The table contains 9 crystals that contain molybdenum. For each crystal it shows the maximum zone-centre phonon frequency without LO shift and density, calculated with MACE-MPA-0+D3(BJ) in MACE.

| crystal | max. phonon at Γ, no LO shift (cm⁻¹) | density (g/cm³) |
|---|---|---|
| W2MoSe2S4 (Cm) | 431.1 | 7.5 |
| Mo4SeS7 (P3m1) | 485.1 | 5.3 |
| WMoSe4 (Pmmn) | 321.2 | 8.0 |
| Mo2TeSe3 (Imm2) | 331.1 | 7.2 |
| Mo4Te6SeS (Pm) | 358.1 | 7.5 |
| WMoSe2S2 (Pm) | 412.2 | 7.3 |
| MoTeSe (P6_3mc) | 304.6 | 7.5 |
| MoTeSe (R3m) | 298.1 | 7.6 |
| WMoTeS3 (Imm2) | 463.6 | 7.1 |

As a rule of thumb for this table, the higher the density, the lower the maximum zone-centre phonon frequency without LO shift. Not every pair of crystals follows it. The tendency does not hold for W2MoSe2S4 and Mo2TeSe3. For W2MoSe2S4, the density is 7.5 g/cm³ and the maximum zone-centre phonon frequency without LO shift is 431.1 cm⁻¹. For Mo2TeSe3, they are 7.2 g/cm³ and 331.1 cm⁻¹. So W2MoSe2S4 has the higher density but the higher maximum zone-centre phonon frequency without LO shift. The highest maximum zone-centre phonon frequency without LO shift in the table belongs to Mo4SeS7 (485.1 cm⁻¹), and the lowest to MoTeSe (R3m) (298.1 cm⁻¹).